**Calculated effective hole mass, band gap, effective electron mass and formation energy of crystals that contain lithium**

Listed here are 9 crystals that contain lithium with their effective hole mass, band gap, effective electron mass and formation energy. All values were calculated with PBEsol in VASP.

```
crystal              hole mass (mₑ)  band gap (eV)  electron mass (mₑ)  formation energy (eV/atom)
LiInTe (Pnma)                  0.31           0.52                0.24                       -0.56
LiAuBr2 (R-3m)                 0.70           0.78                0.24                       -0.71
Li9Sb2As (Cmcm)                0.45           0.43                0.27                       -0.66
Li4Br3Cl (Pm-3m)               1.08           5.27                0.37                       -1.71
Li2S (antifluorite)            0.70           3.20                0.39                       -1.36
Li4SeS3 (P3m1)                 0.77           0.64                0.43                       -0.94
LiPN2 (I-42d)                  1.21           3.64                0.44                       -0.96
LiCrPBr (P3m1)                 1.16           0.45                1.11                       -0.63
CsLiNiF6 (F-43m)               3.50           1.59                3.28                       -2.05
```

On the whole, the effective electron mass follows the effective hole mass, with a larger effective hole mass usually accompanied by a larger effective electron mass. For LiAuBr2 and Li9Sb2As, the tendency is reversed. Although LiAuBr2 has the larger effective hole mass (0.70 mₑ against 0.45 mₑ), its effective electron mass of 0.24 mₑ is smaller than that of Li9Sb2As, 0.27 mₑ.

The PBEsol results for band gaps usually underestimate the measured values.